Poisson's ratio, Debye temperature, formation energy and Young's modulus for a set of crystals that contain germanium

Below are 18 crystals that contain germanium with their Poisson's ratio, Debye temperature, formation energy and Young's modulus. I computed every value in the unnamed code at the PBEsol level.

| crystal | Poisson's ratio | elastic Debye temperature (K) | formation energy (eV/atom) | Young's modulus (GPa) |
|---|---|---|---|---|
| Cs2GePbI6 (Fm-3m) | 0.292 | 129.6 | -1.1006 | 24 |
| SrAl3Ge3Pb2H3 (R3) | 0.367 | 201.2 | -0.0829 | 41 |
| BaLiAgGeSe4 (I-4) | 0.316 | 200.9 | -0.9272 | 43 |
| Cu2GeSe3 (Cm) | 0.385 | 210.9 | -0.1740 | 47 |
| Mg2GeSnAs2P2 (C2) | 0.310 | 295.7 | -0.2676 | 67 |
| Ga2GeTe (I-42d) | 0.255 | 263.9 | -0.1599 | 76 |
| BeCu2GeTe2Se2 (C2) | 0.295 | 272.9 | -0.2242 | 80 |
| Sc4Au4GeSn3 (P-43m) | 0.295 | 278.3 | -0.8004 | 126 |
| Mn3CdGe2 (P6/mmm) | 0.260 | 381.3 | 0.0757 | 156 |
| Pt2SiGe (P4mm) | 0.332 | 306.1 | -0.5338 | 185 |
| Mn3Fe6SiGe2 (Immm) | 0.367 | 442.6 | -0.2504 | 200 |
| PdIrGe2 (Pmc2_1) | 0.301 | 341.7 | -0.4540 | 203 |
| ZrGeN2 (P4/mmm) | 0.320 | 507.4 | -0.6434 | 214 |
| HfNiGe (P6_3mc) | 0.258 | 384.0 | -0.7919 | 234 |
| Mg2SiGeN4 (P2_1) | 0.264 | 732.0 | -0.9709 | 235 |
| Fe6SiGeB (P-6) | 0.302 | 533.7 | -0.3217 | 251 |
| Ti2VSi4Ge2 (C222) | 0.173 | 668.1 | -0.5529 | 302 |
| Mo2Si3Ge (Amm2) | 0.166 | 691.0 | -0.4953 | 419 |

Most crystals with a higher Young's modulus also come out with a higher Debye temperature. Compare BeCu2GeTe2Se2 with Mg2GeSnAs2P2. With 80 GPa against 67 GPa, BeCu2GeTe2Se2 has a higher Young's modulus, yet its Debye temperature of 272.9 K is lower than the 295.7 K of Mg2GeSnAs2P2. The Young's modulus hardly differs between HfNiGe and Mg2SiGeN4, at 234 GPa and 235 GPa, yet the Debye temperature is 384.0 K for HfNiGe and 732.0 K for Mg2SiGeN4. The mean Young's modulus comes to 265 GPa over the 6 crystals that contain silicon, and to 109 GPa over all others. The Young's modulus ranges from 24 GPa for Cs2GePbI6 up to 419 GPa for Mo2Si3Ge.